This entry records distance to the site's neighbours and substitution energy for 17 point defects in crystals that contain copper. None of the values are measured: each comes from a PET-MAD-S 1.6 calculation in UPET.

```json
[
  {"crystal": "SrCuSb", "crystal structure": "P6_3/mmc", "defect": "Ge-doped, cell of 24 atoms", "mean distance to neighbours (Å)": 2.4274, "substitution energy (eV)": 1.06},
  {"crystal": "Cu3Pd", "crystal structure": "Cu3Au type", "defect": "Zn-doped, cell of 32 atoms", "mean distance to neighbours (Å)": 2.5692, "substitution energy (eV)": 0.09},
  {"crystal": "InCuSe2", "crystal structure": "I-42d", "defect": "Sn-doped, cell of 32 atoms", "mean distance to neighbours (Å)": 2.6582, "substitution energy (eV)": 1.21},
  {"crystal": "La2CuSi3", "crystal structure": "P-6m2", "defect": "Sr-doped, cell of 24 atoms", "mean distance to neighbours (Å)": 3.2636, "substitution energy (eV)": 0.84},
  {"crystal": "ZnCu2GeTe4", "crystal structure": "I-42m", "defect": "In-doped, cell of 32 atoms", "mean distance to neighbours (Å)": 2.8225, "substitution energy (eV)": -0.92},
  {"crystal": "Al6Ni2CuPt", "crystal structure": "P3m1", "defect": "Cd-doped, cell of 30 atoms", "mean distance to neighbours (Å)": 2.5820, "substitution energy (eV)": 1.54},
  {"crystal": "ZnCu2GeSe4", "crystal structure": "I-42m", "defect": "Ga-doped, cell of 32 atoms", "mean distance to neighbours (Å)": 2.4646, "substitution energy (eV)": 0.61},
  {"crystal": "Cu2ZnSnS4", "crystal structure": "I-42m", "defect": "Ag-doped, cell of 32 atoms", "mean distance to neighbours (Å)": 2.4988, "substitution energy (eV)": 1.59},
  {"crystal": "CaCuSb", "crystal structure": "P6_3/mmc", "defect": "Se-doped, cell of 24 atoms", "mean distance to neighbours (Å)": 2.5039, "substitution energy (eV)": -0.74},
  {"crystal": "LaCuSi", "crystal structure": "P6_3/mmc", "defect": "As-doped, cell of 24 atoms", "mean distance to neighbours (Å)": 2.5260, "substitution energy (eV)": -1.41},
  {"crystal": "CuPdSi2Ge2", "crystal structure": "R3m", "defect": "In-doped, cell of 24 atoms", "mean distance to neighbours (Å)": 2.8213, "substitution energy (eV)": -0.57},
  {"crystal": "CaCuP", "crystal structure": "P6_3/mmc", "defect": "Pb-doped, cell of 24 atoms", "mean distance to neighbours (Å)": 2.6415, "substitution energy (eV)": 2.53},
  {"crystal": "InCuSeS", "crystal structure": "R3m", "defect": "Sn-doped, cell of 28 atoms", "mean distance to neighbours (Å)": 2.6922, "substitution energy (eV)": 1.50},
  {"crystal": "Cu3Ag3Sn2", "crystal structure": "Pmm2", "defect": "Pd-doped, −0.75% biaxial strain in the (100) plane, cell of 32 atoms", "mean distance to neighbours (Å)": 2.8041, "substitution energy (eV)": -1.03},
  {"crystal": "YCuAs2", "crystal structure": "P4/nmm", "defect": "Sn-doped, cell of 32 atoms", "mean distance to neighbours (Å)": 2.5873, "substitution energy (eV)": 1.78},
  {"crystal": "TiNbAl5Cu", "crystal structure": "P4/mmm", "defect": "Ta-doped, cell of 32 atoms", "mean distance to neighbours (Å)": 2.8145, "substitution energy (eV)": 0.36},
  {"crystal": "CuSe2", "crystal structure": "Pnnm", "defect": "Ag-doped, cell of 24 atoms", "mean distance to neighbours (Å)": 2.7130, "substitution energy (eV)": 0.21}
]
```

Of the crystals listed, Pb-doped CaCuP has the highest substitution energy, at 2.53 eV, whilst As-doped LaCuSi has the lowest, at -1.41 eV. Distance to the site's neighbours and substitution energy do not appear to be connected in any clear way across these crystals. Taking only the 3 crystals that contain silicon gives a mean substitution energy of -0.38 eV. The rest of the table gives 0.70 eV. Defect energies are given for neutral defects, with atoms exchanged with the pure elements.